**A look at ionisation energy, electron affinity and minimum direct gap in films with (11-20) faces**

Here 11 films with (11-20) faces are set side by side by their ionisation energy, electron affinity and minimum direct gap. Every value was computed with HSEsol using VASP 6.6.1. These calculations started from structures already relaxed with r2SCAN.

| crystal | crystal structure | film | ionisation energy (eV) | electron affinity (eV) | minimum direct gap (eV) |
|---|---|---|---|---|---|
| RbPb2AsBr2(11-20) | P-6m2 | 4.3 Å | 4.777 | 2.916 | 2.034 |
| Y2ScAlO6(11-20) | P-6m2 | 3.5 Å | 6.919 | 1.925 | 5.037 |
| InN(11-20) | wurtzite | 7.1 Å | 5.959 | 4.721 | 1.341 |
| AlInAs2(11-20) | P3m1 | 6.2 Å | 5.782 | 4.246 | 1.918 |
| HgCdTe2(11-20) | P3m1 | 9.2 Å | 5.769 | 4.002 | 1.766 |
| AlBN2(11-20) | P3m1 | 5.7 Å | 5.940 | 2.356 | 3.583 |
| MgCdS2(11-20) | R3m | 6.1 Å | 6.767 | 3.387 | 3.382 |
| AlGa4P5(11-20) | R3m | 3.8 Å | 6.189 | 3.538 | 2.877 |
| RbSbF6(11-20) | R-3 | 3.9 Å | 11.294 | 3.311 | 7.997 |
| NaBeAs(11-20) | P6_3/mmc | 5.7 Å | 4.937 | 3.006 | 1.931 |
| ScInO3(11-20) | R3c | 10.8 Å | 7.605 | 4.198 | 3.407 |

The highest ionisation energy in the table belongs to RbSbF6(11-20), at 11.294 eV, while RbPb2AsBr2(11-20) sits at the other end with 4.777 eV. There is a general trend linking the two properties. Crystals whose minimum direct gap is larger mostly have an ionisation energy that is higher too.

The comparison between RbPb2AsBr2(11-20) and InN(11-20) breaks the pattern. The minimum direct gap is 2.034 eV for RbPb2AsBr2(11-20) and 1.341 eV for InN(11-20), but the ionisation energy of RbPb2AsBr2(11-20), 4.777 eV, is lower than the 5.959 eV found for InN(11-20). The 3 crystals in the table that contain arsenic have a mean ionisation energy of 5.165 eV, compared with 7.055 eV for the rest.